For each of 9 crystals that contain rhodium, the table gives formation energy, shear modulus and Poisson's ratio. These are MACE-MPA-0 results obtained with MACE.

```
crystal	structure	formation energy (eV/atom)	shear modulus (GPa)	Poisson's ratio
CoRh	P4/nmm	0.060	116	0.2871
CrFeRh2	Pmmm	-0.058	96	0.2735
Ta3Co5Rh2Ru2	Pmm2	-0.287	123	0.2965
GaRh3Ge2	P6/mmm	-0.452	68	0.3066
Al3Rh	Cu3Au type	-0.507	49	0.3501
Ta3NbRh12	Im-3m	-0.589	148	0.2759
Al6Co5Rh	P4/mmm	-0.680	112	0.2543
YRh	CsCl type	-0.850	39	0.3379
HfRhSi	P-62m	-1.047	86	0.3035
```

The shear modulus of Ta3NbRh12, 148 GPa, is the highest in the table. That of YRh, 39 GPa, is the lowest. Crystals with a higher shear modulus mostly have a lower Poisson's ratio. One exception: Ta3Co5Rh2Ru2, with shear modulus 123 GPa, has a Poisson's ratio of 0.2965, while CrFeRh2, with shear modulus 96 GPa, has 0.2735. So Ta3Co5Rh2Ru2 has the higher shear modulus but its Poisson's ratio is higher. The mean shear modulus is 117 GPa among the 3 crystals that contain cobalt and 81 GPa among the others.